For 9 films with (100) faces, the band gap, electron affinity and ionisation energy were calculated with HSE06 using the unnamed plane-wave code, and the results are collected below. Before these calculations, all structures had been relaxed with r2SCAN.

```
crystal	crystal structure	film	band gap (eV)	electron affinity (eV)	ionisation energy (eV)
MgGa2SiN4(100)	I-42m	4.5 Å	0.30	5.9	6.159
Mg4NiO5(100)	C2/m	12.8 Å	0.45	3.6	4.077
La2SbTe3(100)	P4/nmm	8.8 Å	0.63	4.3	4.919
CuSbS2(100)	Pnma	12.0 Å	0.94	4.7	5.628
Ba2Sr2P2O(100)	I4/mmm	4.8 Å	1.13	1.3	2.473
YSc4N5(100)	C2/m	18.8 Å	1.15	3.1	4.279
ZrTiO4(100)	Pmma	9.7 Å	3.79	3.6	7.408
KLaTiO4(100)	P4/nmm	5.7 Å	3.85	1.2	5.083
Li2MgZrO4(100)	I-4m2	10.5 Å	4.70	1.5	6.166
```

The band gap ranges from 0.30 eV for MgGa2SiN4(100) up to 4.70 eV for Li2MgZrO4(100). In general, where the band gap is larger, the electron affinity is smaller, with some exceptions. CuSbS2(100) does not fit this tendency. Its band gap is larger than that of Mg4NiO5(100) (0.94 eV against 0.45 eV), yet its electron affinity is larger (4.7 eV against 3.6 eV). ZrTiO4(100) and Ba2Sr2P2O(100) are a further exception. ZrTiO4(100) has the larger band gap (3.79 eV against 1.13 eV), yet its electron affinity is larger (3.6 eV against 1.3 eV). Take ZrTiO4(100) and KLaTiO4(100): their band gap hardly differs (3.79 eV versus 3.85 eV), yet their electron affinity is 3.6 eV and 1.2 eV. The 5 crystals that contain oxygen have a mean band gap of 2.78 eV, the others one of 0.76 eV.